### Record of density and volume per atom for crystals that contain oxygen

Calculated values of density and volume per atom for 9 crystals that contain oxygen are given below. All runs used LDA in Quantum ESPRESSO.

| crystal | density (g/cm³) | volume per atom (Å³) |
|---|---|---|
| ZrTiPb2O6 (Amm2) | 8.257 | 13.061 |
| BaLaAlO4 (I4mm) | 6.656 | 13.087 |
| ZrO2 (fluorite) | 6.437 | 10.595 |
| Ca2TiPtO6 (I4/m) | 6.345 | 10.968 |
| CsYO2 (P4mm) | 5.287 | 19.931 |
| Sr2LaNbO6 (Amm2) | 4.972 | 16.802 |
| Y4MgP4O (P-43m) | 4.236 | 20.377 |
| SrO (zinc blende) | 4.188 | 20.544 |
| Nb2O5 (I4/mmm) | 3.416 | 18.459 |

The highest density in the table was found for ZrTiPb2O6, at 8.257 g/cm³. The lowest density was that of Nb2O5, at 3.416 g/cm³. A larger volume per atom tended to go with a lower density in this table. Against this tendency, the density of ZrTiPb2O6 (8.257 g/cm³) was higher than that of ZrO2 (6.437 g/cm³), even though ZrTiPb2O6 had the larger volume per atom (13.061 Å³ against 10.595 Å³). ZrTiPb2O6 took up more volume per atom than ZrO2 and was still denser. This followed entirely from its heavier atoms, with a mean atomic mass of 64.95 u compared with 41.07 u, since density is mean atomic mass over volume per atom.

LDA usually gives volumes slightly smaller than measured, and so densities slightly too high.